## Point defects in crystals that contain copper compared by defect formation energy and maximum atomic spin moment

The table lists the defect formation energy and maximum atomic spin moment of 8 point defects in crystals that contain copper, calculated with PBEsol in GPAW.

| crystal | crystal structure | defect | defect formation energy (eV) | max. spin moment of an atom (μB) |
|---|---|---|---|---|
| CrCuS2 | R3m | S-on-Cu antisite, +3% biaxial strain in the (0001) plane, cell of 28 atoms | 1.3 | 2.70 |
| CoCuAg2 | Cm | Co-on-Ag antisite (next to 7 Ag, 3 Co and 2 Cu), cell of 24 atoms | 0.3 | 1.75 |
| CoCu5 | R-3m | Co vacancy, cell of 23 atoms | 2.8 | 1.46 |
| Al3CoCu2 | P4/mmm | Cu vacancy, cell of 23 atoms | 0.3 | 0.58 |
| SrTiCuH6 | F-43m | Cu vacancy, cell of 35 atoms | 0.8 | 0.55 |
| Al2CoCu | P4/mmm | Cu vacancy, cell of 31 atoms | 0.6 | 0.37 |
| Ti2AlCu | P4/mmm | B interstitial, cell of 33 atoms | 0.3 | 0.28 |
| NbCu3S4 | P-43m | Nb vacancy, cell of 31 atoms | 5.9 | 0.09 |

Across these entries, maximum atomic spin moment and defect formation energy vary without a clear connection. The 3 crystals that contain aluminium have a mean defect formation energy of 0.4 eV, the others one of 2.2 eV.